We calculated the volume per atom, density and Fermi velocity of 6 crystals of three elements with r2SCAN, using VASP 6.6.1, and collected the results in the table below.

| crystal | structure | volume per atom (Å³) | density (g/cm³) | mean Fermi velocity (×10⁵ m/s) |
|---|---|---|---|---|
| LiScSn | half-Heusler | 21.039 | 4.5 | 4.0 |
| ScInP2 | P4/mmm | 20.074 | 4.6 | 5.5 |
| InBSb2 | P3m1 | 26.032 | 5.9 | 4.4 |
| NiTeSe | P3m1 | 20.635 | 7.1 | 5.4 |
| MnAg2Si | Heusler | 16.098 | 7.7 | 8.3 |
| ZrWGe2 | P-6m2 | 18.522 | 9.4 | 3.9 |

The highest density in the table belongs to ZrWGe2 (9.4 g/cm³), and the lowest to LiScSn (4.5 g/cm³). On the whole, the density goes down as the volume per atom goes up: where the volume per atom is larger, the density is mostly lower. For InBSb2 against LiScSn it works the other way: the larger volume per atom belongs to InBSb2 (26.032 Å³ against 21.039 Å³), but the density of InBSb2 is higher (5.9 g/cm³ against 4.5 g/cm³). InBSb2 has the larger volume per atom but still the higher density, since its atoms weigh 92.3 u on average, compared with 56.9 u in LiScSn.